## The volume per atom and elastic constant C11 of crystals of three elements

The values in the table come from SevenNet-0 calculations in SevenNet and give the volume per atom and elastic constant C11 of 16 crystals of three elements. Unlike the other values, the mean atomic mass follows from the formula and requires no calculation.

```
crystal           structure  volume per atom (Å³)  mean atomic mass (u)  C11 (GPa)
Fe2Co2Ni                R3m                  11.2                  57.6      173.3
MnAl3Ni4              Im-3m                  12.1                  46.3      154.0
PbTiO3     cubic perovskite                  12.5                  60.6      279.8
Si3SnC4                 R3m                  12.6                  31.4      132.9
Co2CuAg                 R3m                  13.0                  72.3      239.0
Co2RuSi6              P-3m1                  13.6                  43.0      171.6
CoWSi4               P4/mmm                  14.2                  59.2      165.9
TaAl2Ru               I-4m2                  15.4                  84.0      196.2
ZrCoAs         half-Heusler                  16.9                  75.0      205.9
LaNbGe3            P6_3/mmc                  21.0                  89.9      168.7
MgCdSi                I-4m2                  22.6                  54.9       74.8
KNbS3                   R3m                  24.8                  45.6       66.7
Rb3AgO2                R-3c                  26.5                  66.0       28.5
CdPtSe2               P-3m1                  26.9                 116.4       44.2
Si2Ge3Sn3              P3m1                  27.3                  78.8       64.4
ZnPb2Te3              P-3m1                  31.2                 143.8       44.8
```

PbTiO3 has the highest elastic constant C11 in the table, 279.8 GPa, and Rb3AgO2 has the lowest, 28.5 GPa. In most cases, a crystal with a larger volume per atom has a lower elastic constant C11. The tendency does not hold for ZrCoAs and MnAl3Ni4. With 16.9 Å³ against 12.1 Å³, ZrCoAs has the larger volume per atom, yet its elastic constant C11 is higher: 205.9 GPa against 154.0 GPa.